### Calculated reflectance at 589 nm and extinction coefficient at 589 nm of crystals that contain oxygen

This section treats 6 crystals that contain oxygen. The table gives their reflectance at 589 nm and extinction coefficient at 589 nm, each computed with r2SCAN (shifted to the PBE0 gap) in VASP 6.6.1.

```
crystal,structure,reflectance at 589 nm (%),extinction coefficient at 589 nm
LaScAl2O6,P-3m1,9.20,0.00
Ca3SiO,Pm-3m,30.38,1.04
Ca12Si3SnO4,Im-3m,31.53,1.09
Ca6SiSnO2,P4/mmm,31.94,1.16
Ca12SiSn3O4,Im-3m,32.21,1.20
Ca3SnO,Pm-3m,32.88,1.26
```

Among these crystals, Ca3SnO has the highest reflectance at 589 nm, 32.88 %, and LaScAl2O6 the lowest, 9.20 %. Every crystal holds the same place whether we order the table by the extinction coefficient at 589 nm or by the reflectance at 589 nm.